The table lists the density, minimum direct gap and volume per atom of 8 crystals of space group I4_1/amd that contain sulfur, calculated with PBEsol in VASP. No calculation is involved in the mean atomic mass, which follows from the composition given by the formula.

```json
[
  {"crystal": "NaBiS2", "density (g/cm³)": 5.36, "minimum direct gap (eV)": 0.9, "mean atomic mass (u)": 74.02, "volume per atom (Å³)": 22.932},
  {"crystal": "HfTiS4", "density (g/cm³)": 4.55, "minimum direct gap (eV)": 1.2, "mean atomic mass (u)": 59.10, "volume per atom (Å³)": 21.574},
  {"crystal": "LuVS4", "density (g/cm³)": 4.38, "minimum direct gap (eV)": 0.7, "mean atomic mass (u)": 59.03, "volume per atom (Å³)": 22.391},
  {"crystal": "LiInS2", "density (g/cm³)": 4.16, "minimum direct gap (eV)": 1.5, "mean atomic mass (u)": 46.47, "volume per atom (Å³)": 18.541},
  {"crystal": "CsReS4", "density (g/cm³)": 3.80, "minimum direct gap (eV)": 1.0, "mean atomic mass (u)": 74.56, "volume per atom (Å³)": 32.550},
  {"crystal": "ZrS2", "density (g/cm³)": 3.74, "minimum direct gap (eV)": 0.5, "mean atomic mass (u)": 51.78, "volume per atom (Å³)": 22.978},
  {"crystal": "ZrSiS4", "density (g/cm³)": 3.30, "minimum direct gap (eV)": 1.7, "mean atomic mass (u)": 41.26, "volume per atom (Å³)": 20.778},
  {"crystal": "NaAlS2", "density (g/cm³)": 2.65, "minimum direct gap (eV)": 2.5, "mean atomic mass (u)": 28.52, "volume per atom (Å³)": 17.855}
]
```

There is a general tendency for the volume per atom to be smaller where the minimum direct gap is larger. Compare CsReS4 (minimum direct gap 1.0 eV, volume per atom 32.550 Å³) with LuVS4 (minimum direct gap 0.7 eV, volume per atom 22.391 Å³). The minimum direct gap is larger for CsReS4, but the volume per atom is larger, contrary to the tendency. The minimum direct gap ranges from 0.5 eV for ZrS2 to 2.5 eV for NaAlS2.